Debye temperature, longitudinal speed of sound and Young's modulus of crystals that contain nickel

This table covers 16 crystals that contain nickel. It shows Debye temperature, longitudinal speed of sound and Young's modulus. Each value is an MEAM result from LAMMPS 22 Jul 2025.

| crystal | structure | elastic Debye temperature (K) | longitudinal speed of sound (km/s) | Young's modulus (GPa) |
|---|---|---|---|---|
| NiPd5 | P-3m1 | 300.2 | 4.80 | 148.04 |
| TiNi | CsCl type | 410.3 | 5.68 | 150.48 |
| MnFeCoNi2 | Pm | 423.3 | 5.69 | 181.13 |
| Mn2FeNi5 | Pmmm | 424.9 | 5.62 | 181.68 |
| Fe4Co3Ni | Cmmm | 429.4 | 6.06 | 186.85 |
| Fe2CoNi | Imm2 | 433.6 | 5.96 | 190.73 |
| MnCoNi2 | Pmmm | 433.6 | 5.73 | 191.36 |
| MnCo2Ni | Pmm2 | 436.8 | 5.79 | 195.00 |
| MnFeCo3Ni3 | P4mm | 452.4 | 5.87 | 208.59 |
| FeCo2Ni | Pmm2 | 457.1 | 6.04 | 214.26 |
| MnFe2Co2Ni7 | P2/m | 465.6 | 5.93 | 219.53 |
| Co3Ni2 | C2/m | 467.9 | 5.98 | 227.13 |
| Fe3Co2Ni7 | P2/m | 486.1 | 6.08 | 238.35 |
| CoNi2 | CdI2 type | 483.5 | 6.12 | 242.26 |
| CoNi3 | Cu3Au type | 488.4 | 6.03 | 245.04 |
| CoNi3 | Cmmm | 489.1 | 6.10 | 246.78 |

At the top of the range is CoNi2, with the highest longitudinal speed of sound: 6.12 km/s. At the bottom is NiPd5, with 4.80 km/s. Look at longitudinal speed of sound and Debye temperature side by side. A higher longitudinal speed of sound usually comes with a higher Debye temperature. Not every crystal fits. Fe4Co3Ni has a higher longitudinal speed of sound than MnFe2Co2Ni7 (6.06 km/s against 5.93 km/s), but a lower Debye temperature (429.4 K against 465.6 K). Split the table in two. The 13 crystals that contain cobalt average 5.95 km/s in longitudinal speed of sound, the others 5.37 km/s. These results say nothing about whether the crystals can all be made. Some are known only on paper.